**Calculated volume per atom and density of crystals that contain nitrogen**

We calculated the volume per atom and density of 6 crystals that contain nitrogen with WC, using SIESTA 5.4.2, and collected the results in this table. No calculation is needed for the mean atomic mass, since the formula fixes it.

| crystal | structure | volume per atom (Å³) | mean atomic mass (u) | density (g/cm³) |
|---|---|---|---|---|
| LiZnN | half-Heusler | 9.6 | 28.8 | 4.96 |
| ScInN2 | P-1 | 12.1 | 46.9 | 6.45 |
| LaYN2 | P-1 | 16.4 | 64.0 | 6.47 |
| InSn2N | P6_3/mmc | 20.8 | 91.6 | 7.30 |
| TaMo7N8 | P3m1 | 10.0 | 60.3 | 9.96 |
| TaNb2N3 | P-62m | 10.8 | 68.1 | 10.52 |

- On the whole, a higher mean atomic mass goes along with a higher density in this table.
- Not every pair fits. The mean atomic mass of LaYN2 is higher than that of TaMo7N8 (64.0 u against 60.3 u), and still the density of LaYN2 is lower (6.47 g/cm³ against 9.96 g/cm³).
- Although its atoms are heavier, LaYN2 is less dense than TaMo7N8. This comes down to volume per atom, which is 16.4 Å³ for LaYN2 and 10.0 Å³ for TaMo7N8. Density is mean atomic mass over volume per atom, and here the difference in volume outweighs the difference in mass.
- At 10.52 g/cm³, the density of TaNb2N3 is the highest density here. The lowest density is that of LiZnN, at 4.96 g/cm³.